# Table of density of states near the Fermi level, maximum atomic spin moment and degree of spin polarisation near the Fermi level for crystals of space group Fm-3m

Listed below are 11 crystals of space group Fm-3m with their density of states near the Fermi level, maximum atomic spin moment and degree of spin polarisation near the Fermi level, as calculated with r2SCAN+rVV10 in VASP 6.6.1. The crystal structures had been relaxed beforehand with PBEsol. The mean atomic mass came from the formula alone and needed no calculation.

```
crystal     DOS within 0.2 eV of the Fermi level (states/eV per atom)  max. spin moment of an atom (μB)  degree of spin polarisation (%)  mean atomic mass (u)
Sr2FeMoO6                                                         0.2                             3.911                              100                    42
Ba2FeWO6                                                          0.2                             3.816                              100                    61
Cs2LiMnF6                                                         0.5                             3.760                              100                    44
K2LiMnF6                                                          0.4                             3.743                              100                    25
Fe2SnPbO6                                                         0.3                             3.336                               19                    53
La2AlFeSe6                                                        0.5                             3.244                               35                    83
La2AlFeS6                                                         0.5                             3.218                               24                    55
Fe3Sn                                                             0.8                             2.721                               58                    72
GaFe3                                                             0.9                             2.510                               62                    59
FeW3                                                              0.5                             2.438                               19                   152
Cs2IrCl6                                                          0.7                             0.629                               99                    75
```

No crystal in the table exceeded Sr2FeMoO6 in maximum atomic spin moment, which came to 3.911 μB, and none fell below Cs2IrCl6, at 0.629 μB. A larger maximum atomic spin moment mostly went together with a lower density of states near the Fermi level. An exception was Cs2LiMnF6: its maximum atomic spin moment of 3.760 μB was larger than the 3.336 μB of Fe2SnPbO6, yet its density of states near the Fermi level, 0.5 states/eV per atom, was higher than that of Fe2SnPbO6, 0.3 states/eV per atom. Taken separately, the 3 crystals that contain oxygen averaged 3.688 μB in maximum atomic spin moment, while the others averaged 2.783 μB.